# Calculated longitudinal speed of sound, estimated Vickers hardness and minimum optical phonon frequency of crystals that contain germanium

Listed below are the longitudinal speed of sound, estimated Vickers hardness and minimum optical phonon frequency of 6 crystals that contain germanium. All values were obtained from PET-OMat-S calculations in UPET 0.3.1.

```
crystal,longitudinal speed of sound (km/s),estimated Vickers hardness (GPa),min. optical phonon at Γ (cm⁻¹)
Ge7C5 (R3),6.73,15,106.09
Si2Ge3Sn (Cm),5.03,6,67.52
Si5GeSn2 (Cmm2),5.58,6,63.34
Si3Ge4Sn3 (R3m),4.67,5,38.12
Ge2Sn5C3 (Imm2),4.64,6,33.08
GeSn (wurtzite),3.90,4,30.35
```

A higher longitudinal speed of sound is mostly accompanied by a higher minimum optical phonon frequency in this table. Si5GeSn2 and Si2Ge3Sn do not follow this trend. Si5GeSn2 has the higher longitudinal speed of sound (5.58 km/s against 5.03 km/s), but its minimum optical phonon frequency is lower (63.34 cm⁻¹ against 67.52 cm⁻¹).